In the following table, 16 point defects in crystals that contain germanium are compared by their density of states near the Fermi level, change in volume per atom and distance to the site's neighbours. These values come from calculations with r2SCAN in VASP 6.6.1.

```
crystal,crystal structure,defect,DOS within 0.4 eV of the Fermi level (states/eV per atom),change in volume (%),mean distance to neighbours (Å)
Ta6SiGe,Pm-3,"As-doped, cell of 32 atoms",0.846,0.26,2.891
W2Mo2Si5Ge3,Amm2,16.7% Sn,0.260,2.77,2.776
V3Ge,Pm-3n,4.17% Mo,1.151,0.55,2.774
BaTiGe,P4/nmm,"25% In, −1.6% biaxial strain in the (001) plane",1.111,1.49,2.755
Si5Ge6Pb,P3m1,20% Bi,0.173,12.78,2.726
Si7Ge,R3,"Bi-doped, cell of 32 atoms",0.157,2.04,2.687
GeSn,P3m1,"P-doped, cell of 24 atoms",0.172,0.20,2.645
Si2Ge2C,R3m,"Bi-doped, cell of 30 atoms",0.177,2.49,2.632
Si5Ge4Sn,R3m,25% Sb,0.335,5.46,2.624
Ge4SnC,P3m1,"In-doped, cell of 24 atoms",0.155,-0.67,2.581
CaPd2Ge2,I4/mmm,25% Ga,0.486,0.03,2.516
Ge3Sn,R3m,16.7% P,0.164,-1.01,2.454
Ge2PbC3,P3m1,"Sn-doped, cell of 24 atoms",0.141,2.64,2.189
SiGe2C,R3m,25% S,0.172,8.81,2.157
Si5Ge2SnC2,R3m,25% B,0.187,0.91,2.103
Si6GeC5,Pmm2,16.7% Ga,0.201,2.41,1.994
```

Si5Ge6Pb with 20% Bi has the largest change in volume per atom in the table (12.78 %), while the smallest change in volume per atom belongs to Ge3Sn with 16.7% P (-1.01 %). Knowing the density of states near the Fermi level of a crystal here does not say much about its change in volume per atom. Si5Ge6Pb with 20% Bi and P-doped GeSn have nearly the same density of states near the Fermi level (0.173 states/eV per atom and 0.172 states/eV per atom), but their change in volume per atom is clearly different, 12.78 % for Si5Ge6Pb with 20% Bi and 0.20 % for P-doped GeSn.